Net spin moments per atom across a set of crystals of four elements

The table below lists the calculated net spin moments per atom of 9 crystals of four elements, obtained with r2SCAN in VASP. The structures used here come from a prior relaxation with PBE+U. Note on the columns: the mean atomic mass is derived from the formula, not from the calculations.

| crystal | net moment per atom (μB) | mean atomic mass (u) |
|---|---|---|
| CsKMn2F8 (P4/n) | 0.67 | 36.16 |
| MnNiB3O7 (Cmme) | 0.50 | 21.50 |
| Sr3Fe2MoO9 (C2/m) | 0.33 | 40.97 |
| Sr2NiB2O6 (P2_1/c) | 0.18 | 31.96 |
| VFe2Co3O8 (R-3m) | 0.06 | 33.39 |
| NaYFe6O8 (R-3) | 0.00 | 35.93 |
| CaCr2B2O7 (R-3c) | 0.00 | 23.14 |
| MgVCoO4 (Pnma) | 0.00 | 28.31 |
| Tl2CoP2O7 (P-42_1m) | 0.00 | 53.47 |

The net spin moment per atom does not follow the mean atomic mass in any clear way across this set.